Films that contain magnesium: mean nearest-neighbour distance, surface energy, band gap and ionisation energy

This section reports mean nearest-neighbour distance, surface energy, band gap and ionisation energy of 7 films that contain magnesium, computed with LDA in Quantum ESPRESSO 7.5.

```json
[
  {"crystal": "MgO(110)", "crystal structure": "rock salt", "film": "8.8 Å", "mean nearest-neighbour distance (Å)": 2.01, "surface energy (J/m²)": 2.5, "band gap (eV)": 2.164, "ionisation energy (eV)": 4.95},
  {"crystal": "MgSiO3(10-11)", "crystal structure": "R-3", "film": "11.7 Å", "mean nearest-neighbour distance (Å)": 1.77, "surface energy (J/m²)": 2.1, "band gap (eV)": 3.458, "ionisation energy (eV)": 5.86},
  {"crystal": "MgZn2O3(100)", "crystal structure": "C2/m", "film": "8.9 Å", "mean nearest-neighbour distance (Å)": 2.01, "surface energy (J/m²)": 2.0, "band gap (eV)": 0.521, "ionisation energy (eV)": 4.99},
  {"crystal": "Sr2MgWO6(100)", "crystal structure": "I4/m", "film": "11.0 Å", "mean nearest-neighbour distance (Å)": 1.99, "surface energy (J/m²)": 1.6, "band gap (eV)": 1.871, "ionisation energy (eV)": 5.77},
  {"crystal": "MgGaInO4(11-20)", "crystal structure": "R3m", "film": "8.3 Å", "mean nearest-neighbour distance (Å)": 1.94, "surface energy (J/m²)": 1.4, "band gap (eV)": 1.919, "ionisation energy (eV)": 6.30},
  {"crystal": "MgZn3CdS5(11-20)", "crystal structure": "R3m", "film": "5.8 Å", "mean nearest-neighbour distance (Å)": 2.28, "surface energy (J/m²)": 0.6, "band gap (eV)": 2.440, "ionisation energy (eV)": 6.26},
  {"crystal": "MgHgSe2(11-20)", "crystal structure": "P3m1", "film": "8.5 Å", "mean nearest-neighbour distance (Å)": 2.53, "surface energy (J/m²)": 0.4, "band gap (eV)": 1.391, "ionisation energy (eV)": 5.98}
]
```

The surface energy ranges from 0.4 J/m² for MgHgSe2(11-20) to 2.5 J/m² for MgO(110). In general, the ionisation energy is lower where the surface energy is higher. The relation is a tendency, not a rule. The tendency does not hold for MgGaInO4(11-20) compared with MgHgSe2(11-20). With a higher surface energy (1.4 J/m², against 0.4 J/m² for MgHgSe2(11-20)), MgGaInO4(11-20) has a higher ionisation energy, 6.30 eV against 5.98 eV.